For 14 films that contain molybdenum, the density of states near the Fermi level and work function were calculated at the LDA level in GPAW. The results are tabulated below. Structural relaxation had been done separately, with PBE.

| crystal | crystal structure | film | DOS within 0.2 eV of the Fermi level (states/eV per atom) | work function (eV) |
|---|---|---|---|---|
| TiMoC(11-20) | P3m1 | 6.0 Å | 0.898 | 3.838 |
| Nb2Mo3(100) | – | 13 Å, Mo at the surface | 0.762 | 4.280 |
| Mo2N(11-20) | R-3m | 4.4 Å | 0.788 | 4.339 |
| Mo3Si2Ge4(001) | – | 12 Å, Si at the surface | 0.537 | 4.595 |
| WMoSi4(100) | – | 8 Å, Si at the surface | 0.571 | 4.625 |
| ReMo(10-10) | R-3m | 6.4 Å | 1.175 | 4.726 |
| Ga5Mo2(100) | P4/mbm | 9.1 Å | 0.524 | 4.771 |
| MoC(10-10) | – | 10 Å, C at the surface | 0.407 | 4.840 |
| VMoAs2(10-10) | P-3m1 | 8.6 Å | 0.969 | 4.882 |
| AlMo3(010) | Immm | 4.4 Å | 1.168 | 4.957 |
| Ru3Mo2(001) | – | 10 Å, Mo at the surface | 1.227 | 4.993 |
| Co6MoSi6(10-11) | P6/mmm | 11.0 Å | 0.765 | 5.118 |
| W2MoSi6(001) | Immm | 19.4 Å | 0.348 | 5.141 |
| MoSi2C3(010) | Imm2 | 9.7 Å | 0.359 | 5.501 |

The density of states near the Fermi level did not follow the work function in any evident way. Of the entries, 5 contain silicon. Their mean work function was 4.996 eV, against 4.625 eV for the others.